Below are 6 films with (010) faces. The electron affinity, band gap and ionisation energy shown for them are HLE16 results from VASP. The geometries were fixed in advance. They had been relaxed with HSE06.

| crystal | crystal structure | film | electron affinity (eV) | band gap (eV) | ionisation energy (eV) |
|---|---|---|---|---|---|
| SrCa4O5(010) | C2/m | 3.4 Å | 1.340 | 3.24 | 4.585 |
| SrZnO2(010) | Pnma | 5.0 Å | 2.672 | 2.36 | 5.030 |
| AlGa2As2P(010) | Imm2 | 17.8 Å | 4.561 | 1.94 | 6.497 |
| HfO2(010) | Pnma | 9.9 Å | 5.154 | 3.95 | 9.107 |
| Al3Ga3Sb2As3P(010) | Cm | 6.1 Å | 5.224 | 1.19 | 6.413 |
| NiWO4(010) | P2/c | 16.9 Å | 9.119 | 0.52 | 9.639 |

Now compare the band gap with the electron affinity. Crystals whose band gap is larger mostly have a smaller electron affinity. This is a tendency, not a strict rule. Not every pair follows this. For HfO2(010), the band gap is 3.95 eV, above the 2.36 eV of SrZnO2(010). But the electron affinity of HfO2(010) is 5.154 eV, which is larger than the 2.672 eV of SrZnO2(010). HfO2(010) has the largest band gap here, 3.95 eV. NiWO4(010) has the smallest, 0.52 eV.